Computed substitution energy and gap between filled and empty levels for a set of point defects in crystals that contain titanium

For 6 point defects in crystals that contain titanium, the substitution energy and gap between filled and empty levels were determined by calculation. The method was PBE and the code was CP2K.

| crystal | crystal structure | defect | substitution energy (eV) | gap between filled and empty levels (eV) |
|---|---|---|---|---|
| TiSn3S8 | R-3m | Sb-doped, cell of 48 atoms | 0.5 | 0.0 |
| Ti2PdPtSi2 | Pmn2_1 | As-doped, cell of 24 atoms | 0.7 | 0.0 |
| TiZn | CsCl type | In-doped, cell of 32 atoms | 1.0 | 0.0 |
| TiS2 | – | As-doped, sheet, cell of 36 atoms | 2.1 | 0.0 |
| Ba2TiSnO6 | Pmm2 | Cl-doped, cell of 40 atoms | 2.6 | 0.0 |
| Sr2HfTiO6 | I4/m | P-doped, cell of 40 atoms | 7.3 | 0.6 |

A higher substitution energy is, for the most part, accompanied by a larger gap between filled and empty levels. The highest substitution energy in the table belongs to P-doped Sr2HfTiO6 (7.3 eV), and the lowest to Sb-doped TiSn3S8 (0.5 eV).

All defects are treated as neutral, and their energies refer to atoms exchanged with the pure elements.